# Computed longitudinal speed of sound and volume per atom across crystals that contain copper

For 16 crystals that contain copper, we calculated longitudinal speed of sound and volume per atom with AM05, using SIESTA 5.4.2. The results are given in the following table. Unlike the other columns, the mean atomic mass is taken from the formula and not from the calculations.

| crystal | mean atomic mass (u) | longitudinal speed of sound (km/s) | volume per atom (Å³) |
|---|---|---|---|
| GaCuO2 (R-3m) | 41.32 | 6.23 | 11.0 |
| AlIn2Cu3O6 (C2/m) | 45.27 | 5.71 | 12.6 |
| NiCu2 (fluorite) | 61.93 | 4.71 | 13.0 |
| GaCu6Sb (Pmm2) | 71.59 | 4.74 | 13.2 |
| Cu3AgO2 (R-3m) | 55.08 | 3.96 | 13.8 |
| HfCu (CsCl type) | 121.02 | 4.03 | 16.2 |
| SrCu2S2 (I4/mmm) | 55.77 | 4.78 | 17.4 |
| InCu2Sb (P-6m2) | 90.92 | 3.97 | 18.6 |
| BaCu2S2 (I4/mmm) | 65.71 | 4.62 | 18.6 |
| NbCu3S4 (P-43m) | 51.47 | 4.32 | 20.5 |
| CdCuS2 (P3m1) | 60.02 | 4.23 | 20.8 |
| NbCu3Se4 (P-43m) | 74.93 | 3.43 | 22.6 |
| CuBr (zinc blende) | 71.72 | 3.48 | 22.7 |
| Cu3AgBr4 (P-43m) | 77.27 | 3.05 | 24.4 |
| NbCu3Te4 (P-43m) | 99.24 | 3.10 | 26.2 |
| CuAg3Br4 (P-43m) | 88.35 | 2.76 | 28.1 |

- The volume per atom and the longitudinal speed of sound tend to move in opposite directions: a larger volume per atom usually comes with a lower longitudinal speed of sound.
- An exception is found in NbCu3S4 and Cu3AgO2. The volume per atom is 20.5 Å³ for NbCu3S4 and 13.8 Å³ for Cu3AgO2, so NbCu3S4 has the larger volume per atom, while its longitudinal speed of sound, 4.32 km/s, is higher than that of Cu3AgO2, 3.96 km/s.
- The comparison of BaCu2S2 with HfCu also runs against the tendency. Although the volume per atom of BaCu2S2 is larger (18.6 Å³ against 16.2 Å³), its longitudinal speed of sound of 4.62 km/s is higher than the 4.03 km/s found for HfCu.
- Crystals that contain oxygen, of which there are 3, show a mean longitudinal speed of sound of 5.30 km/s, while the other crystals average 3.94 km/s.